Values of volume per atom and band gap are given for 11 crystals that contain sulfur. They were obtained from PBE calculations run in VASP 6.6.1.

| crystal | volume per atom (Å³) | band gap (eV) |
|---|---|---|
| Be4S (Pm-3m) | 13.04 | 0.00 |
| Zr3S (P6_322) | 21.78 | 0.00 |
| GaBi2Sb3S (R3m) | 31.39 | 0.00 |
| ScGa5S (R-3m) | 20.31 | 0.00 |
| Be3S5 (R-3m) | 13.66 | 0.00 |
| Sn3SeS2 (I4/mmm) | 26.00 | 0.15 |
| ZnS7 (R3m) | 26.89 | 0.71 |
| CdS (P6_3/mmc) | 24.92 | 1.02 |
| Y2GeS4 (spinel) | 25.97 | 1.50 |
| RbTlS (P3m1) | 36.37 | 1.53 |
| RbTlS (R3m) | 37.20 | 1.81 |

The table shows a broad positive relation between volume per atom and band gap: a larger volume per atom usually accompanies a larger band gap. An exception is GaBi2Sb3S: its volume per atom is larger than that of CdS (31.39 Å³ against 24.92 Å³), yet its band gap is smaller (0.00 eV against 1.02 eV). Comparison of ZnS7 with Y2GeS4 gives a further exception. For volume per atom, ZnS7 gives 26.89 Å³ and Y2GeS4 gives 25.97 Å³, so ZnS7 has the larger volume per atom. For band gap, ZnS7 gives 0.71 eV and Y2GeS4 gives 1.50 eV, so the band gap of ZnS7 is smaller. The volume per atom of Sn3SeS2, 26.00 Å³, is close to that of Y2GeS4, 25.97 Å³. Their band gap differs markedly, 0.15 eV against 1.50 eV.